The table lists ionisation energy and band gap for 13 sheets that contain tellurium. All values were calculated with HSE06@PBE in GPAW 26.7.0. The structures were relaxed beforehand with r2SCAN+rVV10.

| crystal | form | ionisation energy (eV) | band gap (eV) |
|---|---|---|---|
| MoTe4Br | single layer | 5.3 | 1.56 |
| BiSb5Te6Se3 | single layer | 5.2 | 1.08 |
| PbPTe3 | 2 layers | 5.3 | 1.46 |
| Sn2TeSe | single layer | 4.4 | 1.27 |
| W2Te3S | single layer | 4.8 | 1.50 |
| GeSnSb4Te8 | single layer | 4.8 | 0.84 |
| GeBiSbTe4 | single layer | 5.2 | 1.21 |
| WMoTe3Se | 2 layers | 5.0 | 1.43 |
| Ge2TeSe | 2 layers | 4.5 | 1.19 |
| WTe2 | single layer | 4.8 | 1.47 |
| SnBiSbTe4 | 2 layers | 4.9 | 0.72 |
| GeSnBi4Te8 | 2 layers | 5.1 | 0.95 |
| MoTe2 | turned 180°, Te over Te | 4.9 | 1.51 |

The band gap of MoTe4Br is the largest here, at 1.56 eV. That of SnBiSbTe4 is the smallest, at 0.72 eV. Across these rows, band gap and ionisation energy vary without a clear pattern. Averaged over the 4 crystals that contain tin, the band gap is 0.94 eV. Over all other crystals it is 1.38 eV.